Crystals with the rock-salt structure compared by density and lattice parameter a

Using revPBE+D4 in VASP 6.6.1, we obtained the density and lattice parameter a of 7 crystals with the rock-salt structure. The table shows them. Mean atomic masses are taken from the formula alone.

```
crystal,density (g/cm³),mean atomic mass (u),a (Å)
WGe,12.75,128.2,5.11
CdSe,7.04,95.7,5.65
InAs,6.95,94.9,5.66
InP,6.00,72.9,5.45
CdS,6.04,72.2,5.42
CdO,7.99,64.2,4.74
KBr,2.58,59.5,6.74
```

Lattice parameter a and density mostly run in opposite directions. A larger lattice parameter a usually comes with a lower density. CdSe and CdS go against this trend. The lattice parameter a of CdSe is larger (5.65 Å against 5.42 Å). Yet its density is higher: 7.04 g/cm³ against 6.04 g/cm³. Another exception involves InAs and InP. InAs has the larger lattice parameter a, with 5.66 Å compared with 5.45 Å for InP. Even so, its density of 6.95 g/cm³ is higher than the 6.00 g/cm³ of InP.